This section turns to 9 crystals that contain iridium, whose minimum optical phonon frequency, elastic constant C33 and volume per atom were computed with PET-MAD-S 1.6 as implemented in UPET and are listed in the table that follows. The column of mean atomic masses stands apart from the rest, as these values follow from the formula rather than from the calculations.

```
crystal	structure	min. optical phonon at Γ (cm⁻¹)	C33 (GPa)	volume per atom (Å³)	mean atomic mass (u)
AlIr2W	P4/mmm	99.2	350	14.24	148.82
TaIr2	P6_422	-84.9	490	15.66	188.46
NbPtIrRu	P4mm	68.9	382	15.22	145.32
PdIrGe	P4/nmm	50.7	311	15.71	123.76
IrRuGe	P6_3/mmc	-32.1	384	14.13	121.97
CdIrSi3	I4mm	106.2	285	16.17	77.78
Y4Zn2CuIr	R-3m	68.3	129	21.28	92.77
Al6CuIr	P-6m2	-63.5	221	15.32	52.21
AgIr2W	P4/mmm	93.5	288	15.39	169.04
```

Of all the crystals listed, TaIr2 shows the highest elastic constant C33 (490 GPa), while the lowest elastic constant C33 belongs to Y4Zn2CuIr (129 GPa). There is a general tendency for the elastic constant C33 to increase along with the mean atomic mass: a higher mean atomic mass usually goes together with a higher elastic constant C33. An exception can be seen in AgIr2W compared with IrRuGe, since AgIr2W has a higher mean atomic mass (169.04 u as opposed to 121.97 u) but a lower elastic constant C33 (288 GPa as opposed to 384 GPa). In the table of phonon frequencies, a negative entry denotes an imaginary frequency, which shows that the structure is not stable in the form considered here.